## A table of formation energy and maximum atomic spin moment for crystals of four elements

For 12 crystals of four elements, the formation energy and maximum atomic spin moment were calculated with PBE+U using VASP 6.6.1, and the results are given below. The mean atomic mass was not calculated with the method above. It follows from the chemical formula.

| crystal | structure | mean atomic mass (u) | formation energy (eV/atom) | max. spin moment of an atom (μB) |
|---|---|---|---|---|
| RbGdTa2O7 | P4/mmm | 65.15 | −3.318 | 6.8 |
| CsVGaO4 | Imm2 | 45.37 | −2.312 | 0.9 |
| CrTlSiO4 | P2_13 | 49.78 | −2.256 | 2.8 |
| Li4Mn3AlO8 | C2 | 21.72 | −2.350 | 3.9 |
| YCo2NiO6 | Cmcm | 36.15 | −1.700 | 2.7 |
| Gd3AlCdS7 | P6_3 | 69.63 | −1.858 | 6.9 |
| BaFe2Si2O8 | P-3c1 | 33.32 | −2.729 | 4.3 |
| Na3VS2O9 | P2_1/m | 21.87 | −2.156 | 1.9 |
| GdCo2Ni2B | Cmm2 | 67.22 | −0.350 | 7.0 |
| FeCuPdF6 | P4_2nm | 37.76 | −1.926 | 4.3 |
| Sr6Y2Cr4O15 | C2 | 42.65 | −2.913 | 2.9 |
| Ba3Ti4Cr2O15 | C2 | 39.48 | −3.131 | 2.1 |

For these crystals, knowing the maximum atomic spin moment says little about the formation energy.